The effective electron mass and band gap given here for 6 crystals that contain yttrium are calculated values, obtained with PBEsol in SIESTA. Prior to these calculations, the structures were relaxed with r2SCAN. The mean atomic mass is not a result of the calculations but follows from the chemical formula.

| crystal | structure | electron mass (mₑ) | band gap (eV) | mean atomic mass (u) |
|---|---|---|---|---|
| YCu3Au2O6 | C2/m | 1.5 | 0.44 | 64.1 |
| LuYO3 | Cm | 1.0 | 3.73 | 62.4 |
| Y2HfO5 | Cmcm | 0.5 | 4.23 | 54.5 |
| Y2ScInN4 | Cm | 0.4 | 0.84 | 49.2 |
| Y2ScGaN4 | Cm | 0.3 | 0.67 | 43.6 |
| Y2ScAlN4 | Cm | 0.3 | 0.48 | 38.2 |

The largest band gap in the table is found for Y2HfO5 (4.23 eV), the smallest for YCu3Au2O6 (0.44 eV). Within this set, the mean atomic mass gives no clear indication of the band gap. The band gap increases at every step of the series Y2ScAlN4 0.48 eV, Y2ScGaN4 0.67 eV, Y2ScInN4 0.84 eV, in which a single element moves down its group. The band gaps given by PBEsol tend to be smaller than measured ones. These results do not indicate whether every crystal listed can be made, and some of the crystals exist only on paper.